Table of volume per atom, longitudinal speed of sound and Young's modulus for crystals of three elements

Below are the volume per atom, longitudinal speed of sound and Young's modulus of 11 crystals of three elements. All values come from SevenNet-0 calculations run in SevenNet 0.13.0.

```
crystal,volume per atom (Å³),longitudinal speed of sound (km/s),Young's modulus (GPa)
NbV5Pt2 (P-4m2),14.687,5.5,149
NbW2Mo (P2/m),16.584,4.8,119
WTeO6 (R32),12.816,5.2,174
Ti6AlN7 (C2/m),9.530,9.8,374
Hf2GaC (P6_3/mmc),16.692,4.2,133
Sc2Zn2O5 (P6_3/mmc),12.653,6.9,131
CaMg3Se4 (Pm-3m),22.469,5.1,78
GeSn2N4 (Pm),15.723,5.1,98
NbCuO3 (R-3c),11.460,6.8,153
ThZr2O6 (C2/m),15.071,5.6,135
TiSiO4 (P2_1),18.666,4.6,44
```

On the whole, the volume per atom goes down as the longitudinal speed of sound goes up: where the longitudinal speed of sound is higher, the volume per atom is mostly smaller. For CaMg3Se4 against Hf2GaC it works the other way: the higher longitudinal speed of sound belongs to CaMg3Se4 (5.1 km/s against 4.2 km/s), but the volume per atom of CaMg3Se4 is larger (22.469 Å³ against 16.692 Å³). The same happens with ThZr2O6 and WTeO6. The longitudinal speed of sound of ThZr2O6, at 5.6 km/s, is higher than the 5.2 km/s of WTeO6, but the volume per atom of ThZr2O6 is larger, at 15.071 Å³ against 12.816 Å³. Of all the crystals listed, Ti6AlN7 has the highest longitudinal speed of sound at 9.8 km/s, while Hf2GaC has the lowest at 4.2 km/s.